### Sulfur vacancies in crystals that contain sulfur: defect formation energy, maximum shift of a host atom and outward shift of the neighbours

With PET-OMat-S in UPET, the defect formation energy, maximum shift of a host atom and outward shift of the neighbours were calculated for 14 sulfur vacancies in crystals that contain sulfur. The table collects the results.

```json
[
  {"crystal": "TiS", "crystal structure": "WC type", "defect": "S vacancy, cell of 35 atoms", "defect formation energy (eV)": 1.03, "max. shift of a host atom (Å)": 0.1, "mean outward shift of neighbours (Å)": 0.0},
  {"crystal": "Ti4TeS3", "crystal structure": "P-6m2", "defect": "S vacancy (site 1 of 2), cell of 31 atoms", "defect formation energy (eV)": 4.04, "max. shift of a host atom (Å)": 0.1, "mean outward shift of neighbours (Å)": 0.0},
  {"crystal": "ZrWS2", "crystal structure": "Pmm2", "defect": "S vacancy (next to 4 W and 2 Zr), cell of 31 atoms", "defect formation energy (eV)": 1.78, "max. shift of a host atom (Å)": 0.1, "mean outward shift of neighbours (Å)": 0.0},
  {"crystal": "ReMoS4", "crystal structure": "–", "defect": "S vacancy (next to 2 Mo and 1 Re), sheet, cell of 35 atoms", "defect formation energy (eV)": 1.46, "max. shift of a host atom (Å)": 0.2, "mean outward shift of neighbours (Å)": 0.1},
  {"crystal": "NaS", "crystal structure": "P6_3/mmc", "defect": "S vacancy, cell of 31 atoms", "defect formation energy (eV)": -0.98, "max. shift of a host atom (Å)": 0.2, "mean outward shift of neighbours (Å)": -0.2},
  {"crystal": "Cr4AlCuS8", "crystal structure": "F-43m", "defect": "S vacancy (next to 1 Al and 3 Cr), cell of 27 atoms", "defect formation energy (eV)": 3.42, "max. shift of a host atom (Å)": 0.4, "mean outward shift of neighbours (Å)": -0.1},
  {"crystal": "ZnS", "crystal structure": "wurtzite", "defect": "S vacancy, −0.5% biaxial strain in the (0001) plane, cell of 35 atoms", "defect formation energy (eV)": 1.93, "max. shift of a host atom (Å)": 0.5, "mean outward shift of neighbours (Å)": -0.2},
  {"crystal": "AlCuS2", "crystal structure": "I-42d", "defect": "S vacancy, cell of 31 atoms", "defect formation energy (eV)": 3.31, "max. shift of a host atom (Å)": 0.5, "mean outward shift of neighbours (Å)": 0.1},
  {"crystal": "ZnCd3S4", "crystal structure": "P-42m", "defect": "S vacancy, −0.5% biaxial strain in the (001) plane, cell of 31 atoms", "defect formation energy (eV)": 2.31, "max. shift of a host atom (Å)": 0.5, "mean outward shift of neighbours (Å)": -0.2},
  {"crystal": "Zn3SeS2", "crystal structure": "R3m", "defect": "S vacancy (site 4 of 4), cell of 35 atoms", "defect formation energy (eV)": 3.68, "max. shift of a host atom (Å)": 0.6, "mean outward shift of neighbours (Å)": -0.2},
  {"crystal": "CrCuS2", "crystal structure": "R3m", "defect": "S vacancy (6-fold site), cell of 27 atoms", "defect formation energy (eV)": 2.48, "max. shift of a host atom (Å)": 0.6, "mean outward shift of neighbours (Å)": -0.3},
  {"crystal": "LiGaS2", "crystal structure": "Pmn2_1", "defect": "S vacancy (next to 1 Ga and 3 Li), cell of 31 atoms", "defect formation energy (eV)": 1.53, "max. shift of a host atom (Å)": 0.6, "mean outward shift of neighbours (Å)": 0.1},
  {"crystal": "MgHgS2", "crystal structure": "R3m", "defect": "S vacancy (next to 3 Hg and 1 Mg), cell of 27 atoms", "defect formation energy (eV)": 1.56, "max. shift of a host atom (Å)": 0.6, "mean outward shift of neighbours (Å)": -0.3},
  {"crystal": "CdZnS2", "crystal structure": "P-4m2", "defect": "S vacancy, cell of 31 atoms", "defect formation energy (eV)": 2.60, "max. shift of a host atom (Å)": 0.6, "mean outward shift of neighbours (Å)": -0.1}
]
```

Knowing the defect formation energy of a crystal here says little about its maximum shift of a host atom. A mean defect formation energy of 3.07 eV is found for the 3 crystals that contain copper, and one of 1.90 eV for all others. Each defect is neutral, with its energy given for atoms exchanged with the pure elements.